We report here the ionisation energy, band gap and electron affinity of 10 films that contain germanium, as calculated at the PBE level in VASP 6.6.1.

```
crystal         crystal structure              film  ionisation energy (eV)  band gap (eV)  electron affinity (eV)
Si3Ge(100)                     C2   6.7 Å, H-capped                     4.4           0.61                   3.745
SiGe3(11-20)                  R3m  12.0 Å, H-capped                     4.4           0.80                   3.612
Si2Ge3Sn(010)                Imm2   6.1 Å, H-capped                     4.3           0.86                   3.470
Si5Ge(100)                   Imm2   7.8 Å, H-capped                     4.7           1.21                   3.520
SiGeSn(010)                    Cm   6.3 Å, H-capped                     4.8           1.36                   3.402
SiGeSn2(11-20)               P3m1   6.4 Å, H-capped                     5.0           1.54                   3.461
SiGe(10-10)              wurtzite   3.4 Å, H-capped                     4.9           1.61                   3.304
ZnGeO3(11-20)                 R-3            10.1 Å                     7.3           1.69                   5.602
Ga2SiGeO7(010)                 Cm             8.1 Å                     7.4           1.86                   5.497
GeSiC2(110)                 I-42d   6.4 Å, H-capped                     4.9           2.58                   2.320
```

The ionisation energy and the band gap broadly increase together across the table. The comparison of ZnGeO3(11-20) with GeSiC2(110) runs counter to this trend. Although ZnGeO3(11-20) has the higher ionisation energy of the two (7.3 eV against 4.9 eV), its band gap is smaller (1.69 eV against 2.58 eV). The largest band gap in the table is that of GeSiC2(110) (2.58 eV), and the smallest is that of Si3Ge(100) (0.61 eV).